## Results for crystals that contain nitrogen: maximum zone-centre phonon frequency without LO shift, formation energy and density

For 15 crystals that contain nitrogen, the table gives the maximum zone-centre phonon frequency without LO shift, formation energy and density as calculated with PET-MAD-S 1.6. The calculations were run in UPET.

```
crystal     structure  max. phonon at Γ, no LO shift (cm⁻¹)  formation energy (eV/atom)  density (g/cm³)
Sc4AlBN6         P3m1                                1209.1                      -1.469             3.35
B5P2N3            R3m                                1162.1                      -0.517             3.24
CaGeN2           R-3m                                 981.4                      -0.337             3.28
Ge3N4            P31c                                 886.8                      -0.191             5.26
Zn2SiGeN4          Pc                                 861.2                      -0.685             5.53
MgGe2SnN4          Cm                                 856.1                      -0.180             5.36
Al2PN          Pmc2_1                                 658.7                      -0.961             2.77
Ta2Nb3C2N3       Amm2                                 603.5                      -1.013            10.54
WMo5N6           C2/m                                 573.9                      -0.481            10.36
TaMo3N4          P2/m                                 543.3                      -0.675            10.67
ScIn3Bi2N6         C2                                 531.9                       0.003             8.96
TaMoN2          P-3m1                                 526.6                      -0.801            12.15
Zr2Hf3N5         C2/m                                 507.0                      -1.947            11.04
Pb2NCl           R-3m                                 377.4                      -0.221             8.42
InAuN2           R-3m                                 377.0                       0.971            11.22
```

The highest density in the table belongs to TaMoN2 (12.15 g/cm³), and the lowest to Al2PN (2.77 g/cm³). The maximum zone-centre phonon frequency without LO shift mostly runs against the density, so that a higher density tends to come with a lower maximum zone-centre phonon frequency without LO shift. One exception is TaMo3N4 compared with Pb2NCl: its density is higher, 10.67 g/cm³ against 8.42 g/cm³, but its maximum zone-centre phonon frequency without LO shift of 543.3 cm⁻¹ is higher than the 377.4 cm⁻¹ of Pb2NCl. Among the crystals, 3 contain tantalum. Their mean density is 11.12 g/cm³, compared with 6.57 g/cm³ for the remaining ones.